**Table of minimum direct gaps for crystals of space group C2**

The table holds calculated minimum direct gaps. It covers 6 crystals of space group C2. The method is PBE, and the program is GPAW. The crystal structures were relaxed with LDA before these calculations. The mean atomic mass is derived from the formula, not from the calculations.

| crystal | minimum direct gap (eV) | mean atomic mass (u) |
|---|---|---|
| Si2CO6 | 6.700 | 18 |
| TaGaO4 | 3.452 | 52 |
| SnSiO4 | 3.165 | 35 |
| Mg5CdTe6 | 1.229 | 83 |
| CdHg5Te6 | 0.526 | 157 |
| ScSbTe3 | 0.290 | 110 |

The minimum direct gap ranges from 0.290 eV for ScSbTe3 to 6.700 eV for Si2CO6. A larger minimum direct gap tends to go with a lower mean atomic mass. TaGaO4 and SnSiO4 are one exception to this. The minimum direct gap of TaGaO4 is larger (3.452 eV against 3.165 eV). Its mean atomic mass is higher (52 u against 35 u). For the 3 crystals that contain tellurium, the minimum direct gap averages 0.682 eV. For all others it averages 4.439 eV.